Table of densities of states at the Fermi level for crystals of space group R3

This table gives the densities of states at the Fermi level of 10 crystals of space group R3. The values come from PBE calculations run in the unnamed code. The mean atomic mass follows directly from the formula of each crystal.

| crystal | mean atomic mass (u) | DOS at the Fermi level (states/eV per atom) |
|---|---|---|
| Pt4SiGe3 | 128 | 0.239 |
| Pd4SiGe3 | 84 | 0.333 |
| Ni4SiGe3 | 60 | 0.324 |
| CdCuSn2O6 | 51 | 0.363 |
| ZnCuSn2O6 | 46 | 0.486 |
| TiTaMn2O6 | 43 | 0.448 |
| Cu2GeSnO6 | 41 | 0.596 |
| TiMn2MoO6 | 35 | 0.362 |
| TiNbMn2O6 | 35 | 0.415 |
| YV3O6 | 34 | 0.626 |

The density of states at the Fermi level ranges from 0.239 states/eV per atom for Pt4SiGe3 to 0.626 states/eV per atom for YV3O6. In most cases, the crystal with the higher density of states at the Fermi level has the lower mean atomic mass. Some pairs break this pattern. ZnCuSn2O6 and TiMn2MoO6 go against this tendency. ZnCuSn2O6 has the higher density of states at the Fermi level of the two (0.486 states/eV per atom against 0.362 states/eV per atom). Yet its mean atomic mass is higher (46 u against 35 u). The mean density of states at the Fermi level is 0.471 states/eV per atom for the 7 crystals that contain oxygen. It is 0.299 states/eV per atom for the remaining crystals.